**Results for crystals of space group P-3m1 (shear modulus and mean nearest-neighbour distance)**

I calculated the shear modulus and mean nearest-neighbour distance of 9 crystals of space group P-3m1 with MACE-MPA-0, using MACE, and the values are collected in the table below. The mean atomic mass is not something I calculated. It follows directly from the formula.

| crystal | mean atomic mass (u) | shear modulus (GPa) | mean nearest-neighbour distance (Å) |
|---|---|---|---|
| CsRbCl2 | 72 | 3 | 3.395 |
| In2AuSb3 | 132 | 11 | 2.931 |
| CoCu2Ag3Sn6 | 102 | 16 | 2.686 |
| Cu2Pt3 | 142 | 20 | 2.525 |
| Li2Mg3Au | 47 | 25 | 2.796 |
| Lu3Sb2S | 133 | 41 | 2.899 |
| CoAg | 83 | 44 | 2.569 |
| TaNbC | 95 | 105 | 2.196 |
| AlGa2N3 | 35 | 127 | 2.089 |

As far as I can see, shear modulus tends to drop as mean nearest-neighbour distance rises in this set. One case that goes against this is Lu3Sb2S and CoCu2Ag3Sn6: Lu3Sb2S has the larger mean nearest-neighbour distance of the two (2.899 Å against 2.686 Å), yet its shear modulus of 41 GPa is higher than the 16 GPa of CoCu2Ag3Sn6. The spread in shear modulus is set by AlGa2N3, at 127 GPa, and CsRbCl2, at 3 GPa.